**Calculated defect formation energy and maximum shift of a host atom for point defects in crystals that contain silicon**

The table lists defect formation energy and maximum shift of a host atom for 11 point defects in crystals that contain silicon. All values were calculated with PET-OMat-S in UPET.

```
crystal	crystal structure	defect	defect formation energy (eV)	max. shift of a host atom (Å)
Ta2NbSi6	C222	Ta-on-Nb antisite, cell of 36 atoms	0.2	0.00
W2MoSi6	C2/m	Si vacancy (next to 3 Mo, 5 Si and 2 W), cell of 26 atoms	2.2	0.11
WSi2	I4/mmm	Si-on-W antisite, cell of 27 atoms	4.8	0.06
Si7Sn	P-43m	Si vacancy (next to 3 Si and 1 Sn), cell of 31 atoms	2.3	1.25
UOs2Si2	I4/mmm	Si vacancy, cell of 29 atoms	3.5	0.28
SiO2	P4_2/mnm	Li interstitial, cell of 25 atoms	1.9	0.16
Cd2SiGeAs4	I-4	As-on-Cd antisite (site 1 of 2), cell of 32 atoms	1.5	0.05
HfSiO4	I4_1/amd	Si vacancy, cell of 35 atoms	14.6	0.12
Si4SnC5	P3m1	C vacancy (site 2 of 5), cell of 39 atoms	3.4	0.08
Zr4Co7Si6	Im-3m	Zr vacancy, cell of 33 atoms	3.8	0.14
Si3Ge5	P3m1	H interstitial, cell of 33 atoms	1.2	0.48
```

Of all crystals in the table, the Si vacancy in HfSiO4 has the highest defect formation energy, with 14.6 eV. The Ta-on-Nb antisite in Ta2NbSi6 has the lowest, with 0.2 eV. In this table, the maximum shift of a host atom and the defect formation energy show no clear relation. The defects considered here are neutral. Atoms removed or added are exchanged with the pure elements.